# Computed lattice parameter a, elastic constant C12 and elastic constant C11 of selected crystals with the Heusler structure

Calculated values of lattice parameter a, elastic constant C12 and elastic constant C11 are given below for 21 crystals with the Heusler structure. All were obtained with MACE-MPA-0 in MACE 0.3.16.

```
crystal  a (Å)  C12 (GPa)  C11 (GPa)
Ca2NdIn  7.934         29         24
AgAuHg2  6.873         69         54
Cd2AgAu  6.763         78         74
MgCdAg2  6.710         62         68
Au2PdSn  6.675        115         91
LiMg2Ag  6.671         33         56
Ga2AgAu  6.624         71         67
Ga2AuPd  6.408         96         95
Zn2AgAu  6.359        100        108
LiPd2Sn  6.348         88        106
TiNbRu2  6.252        176        255
ZrAlCu2  6.244        109        186
CuRu2Sn  6.215        148        232
Li2TiAl  6.163         33         93
AlRu2W   6.107        272        355
VRuGe2   6.101        109        213
FeCoPt2  6.083        247        109
ZrGaCo2  6.053        145        239
MnInCo2  6.023        124        181
VAlCo2   5.747        191        215
FeNi2Si  5.679        187        151
```

On the whole, the lattice parameter a is smaller where the elastic constant C11 is higher, although the tendency is not strict. The tendency does not hold for TiNbRu2 compared with FeNi2Si. With elastic constant C11 values of 255 GPa and 151 GPa, their lattice parameters a are 6.252 Å and 5.679 Å, so the lattice parameter a of TiNbRu2 is larger. Values of the lattice parameter a range from 5.679 Å for FeNi2Si to 7.934 Å for Ca2NdIn. Among the 4 crystals that contain cobalt, the lattice parameter a averages 5.976 Å, against 6.478 Å among the others.